## Results for crystals of two elements: volume per atom and density

Values of volume per atom and density for 10 crystals of two elements are given below. They were calculated with the unnamed code at the PBEsol level. Unlike the other columns, the mean atomic mass follows directly from the formula.

| crystal | volume per atom (Å³) | density (g/cm³) | mean atomic mass (u) |
|---|---|---|---|
| CoW3 (Pmm2) | 14.4 | 17.649 | 152.6 |
| W3Si (Im-3m) | 17.1 | 14.056 | 144.9 |
| TlAs (CsCl type) | 23.4 | 9.927 | 139.7 |
| YbSe (rock salt) | 23.5 | 8.897 | 126.0 |
| AgCl (R-3m) | 18.5 | 6.438 | 71.7 |
| As2Te (C2) | 24.8 | 6.187 | 92.5 |
| YSb (rock salt) | 28.6 | 6.116 | 105.3 |
| MoS2 (R3m) | 17.9 | 4.944 | 53.4 |
| KBr (P-3m1) | 35.3 | 2.803 | 59.5 |
| Na2Cl (R-3m) | 28.7 | 1.572 | 27.1 |

KBr and CoW3 mark the two ends of the volume per atom range. The value is 35.3 Å³ for KBr and 14.4 Å³ for CoW3. The density and the volume per atom tend to move in opposite directions in this table. Compare YbSe with MoS2. The density is 8.897 g/cm³ for YbSe and 4.944 g/cm³ for MoS2. The volume per atom is 23.5 Å³ for YbSe and 17.9 Å³ for MoS2, so YbSe has the larger volume per atom despite its higher density. YbSe is denser than MoS2 even though its volume per atom is larger. This is because its atoms are heavier on average, at 126.0 u against 53.4 u.